Computed values of density of states near the Fermi level, surface energy and work function for films that contain tantalum

The table lists the density of states near the Fermi level, surface energy and work function of 11 films that contain tantalum, as calculated with r2SCAN in VASP 6.6.1.

| crystal | crystal structure | film | DOS within 0.2 eV of the Fermi level (states/eV per atom) | surface energy (J/m²) | work function (eV) |
|---|---|---|---|---|---|
| Ta4InTe4Se4(001) | F-43m | 5.5 Å | 0.79 | 0.32 | 4.7 |
| TaSn2(101) | I4/mcm | 10.8 Å | 0.52 | 1.06 | 4.4 |
| Y4TaN5(110) | I4 | 21.1 Å | 0.32 | 1.88 | 2.6 |
| TiTaRu2(110) | P4/mmm | 6.5 Å | 0.74 | 2.48 | 4.6 |
| TaNi3(001) | Pmmn | 13.5 Å | 0.57 | 2.78 | 4.4 |
| Hf2TaSi2(100) | P4/mbm | 16.9 Å | 0.55 | 2.80 | 4.0 |
| TiTaAl2C4(010) | C2/m | 7.7 Å | 0.26 | 2.88 | 4.8 |
| Ta6V7(10-11) | R-3m | 4.3 Å | 1.47 | 2.94 | 4.1 |
| Ta3WN4(100) | Imm2 | 7.3 Å | 0.49 | 2.94 | 4.7 |
| TaMoC2(11-20) | P-6m2 | 7.4 Å | 0.56 | 3.09 | 4.2 |
| Ta5NbC3N3(010) | Amm2 | 4.5 Å | 0.97 | 3.53 | 4.5 |

No clear connection between the surface energy and the density of states near the Fermi level can be seen among these crystals. The highest density of states near the Fermi level in the table belongs to Ta6V7(10-11), at 1.47 states/eV per atom, and the lowest to TiTaAl2C4(010), at 0.26 states/eV per atom.